## Table of defect formation energy and maximum shift of a host atom for point defects in crystals that contain arsenic

For 14 point defects in crystals that contain arsenic we give the defect formation energy and maximum shift of a host atom. All values were computed with PET-OMat-S using UPET.

```
crystal      crystal structure                                                     defect  defect formation energy (eV)  max. shift of a host atom (Å)
LiMnAs                  P4/nmm                        Li-on-Mn antisite, cell of 24 atoms                          -0.7                           0.10
Ga2AsP                     R3m                         As-on-P antisite, cell of 28 atoms                           0.1                           0.09
TaNbAsP                     Cm           As-on-P antisite (site 1 of 2), cell of 24 atoms                           0.8                           0.06
ScAs                 rock salt                          Cu interstitial, cell of 33 atoms                           0.8                           0.22
InAs                  wurtzite                        As-on-In antisite, cell of 36 atoms                           0.9                           0.05
CoAuAs2                  P-3m1                        Au-on-Co antisite, cell of 36 atoms                           1.4                           0.20
Ga3InSb2As2               Pmm2                          In interstitial, cell of 33 atoms                           2.0                           0.27
Al5As2PN2                  R3m                 Al vacancy (site 4 of 5), cell of 29 atoms                           2.2                           0.39
Al6SbAs3P2                  Cm          Sb-on-Al antisite (site 2 of 4), cell of 36 atoms                           2.3                           0.32
Ga3In2As3P2                 Cm  P-on-Ga antisite (next to 1 As and 3 P), cell of 30 atoms                           2.3                           0.14
Al4GaInAs6                C222                          Ga interstitial, cell of 25 atoms                           2.3                           2.42
Ga5InAs4P2                P3m1                 Ga vacancy (site 2 of 5), cell of 35 atoms                           3.3                           0.17
Al4GaAs5                  Imm2       As vacancy (next to 2 Al and 2 Ga), cell of 29 atoms                           3.4                           0.38
GaAlAs2                     Cm                          Kr interstitial, cell of 25 atoms                           5.1                           1.51
```

Of all the entries, the Kr interstitial in GaAlAs2 has the highest defect formation energy, at 5.1 eV. The lowest is that of the Li-on-Mn antisite in LiMnAs, at -0.7 eV. There is a general tendency for the defect formation energy to increase with the maximum shift of a host atom. Compare the Al vacancy in Al5As2PN2 with the Ga vacancy in Ga5InAs4P2: the maximum shift of a host atom is 0.39 Å and 0.17 Å respectively, so the Al vacancy in Al5As2PN2 has the larger maximum shift of a host atom, yet its defect formation energy is lower (2.2 eV against 3.3 eV). The 5 crystals that contain aluminium have a mean defect formation energy of 3.1 eV. The others average 1.2 eV.